Results for crystals of space group R3: density, band gap and volume per atom

The table lists the density, band gap and volume per atom of 15 crystals of space group R3, calculated with PBEsol in VASP. Mean atomic masses are taken from the formulas, while all other values are calculated.

| crystal | density (g/cm³) | mean atomic mass (u) | band gap (eV) | volume per atom (Å³) |
|---|---|---|---|---|
| NaFeAs2O6 | 4.4 | 32.47 | 0.4 | 12.3 |
| LiTi2BiO6 | 6.0 | 40.76 | 2.6 | 11.3 |
| Li2TaOsSe6 | 7.2 | 85.89 | 0.0 | 19.7 |
| LaFe2RuO6 | 6.6 | 44.77 | 0.0 | 11.2 |
| Fe3Co3Pd | 9.3 | 64.39 | 0.0 | 11.5 |
| In8Sb7As | 6.3 | 115.36 | 0.0 | 30.5 |
| ScAl3Ga4O12 | 5.2 | 29.84 | 4.0 | 9.5 |
| Ru4Si3Pb | 10.0 | 86.97 | 0.0 | 14.4 |
| AlCuSn2O6 | 6.4 | 42.39 | 0.0 | 10.9 |
| PdPt3Te5Se3 | 9.8 | 130.55 | 0.0 | 22.0 |
| TiAl3O6 | 4.1 | 22.48 | 0.0 | 9.1 |
| Sc2FeRuO6 | 5.3 | 34.28 | 0.0 | 10.8 |
| Ti2MnPbO6 | 6.6 | 45.39 | 1.3 | 11.5 |
| Mg2ZrGeO6 | 4.9 | 30.85 | 4.0 | 10.6 |
| Co7NiSi8 | 6.8 | 43.49 | 0.0 | 10.6 |

Of all entries, In8Sb7As has the largest volume per atom, 30.5 Å³, and TiAl3O6 the smallest, 9.1 Å³. In this table, mean atomic mass and volume per atom tend to rise together. Against this tendency, LaFe2RuO6 combines a higher mean atomic mass than NaFeAs2O6 (44.77 u against 32.47 u) with a volume per atom that is smaller (11.2 Å³ against 12.3 Å³). The 9 crystals that contain oxygen have a mean volume per atom of 10.8 Å³, the others a mean of 18.1 Å³.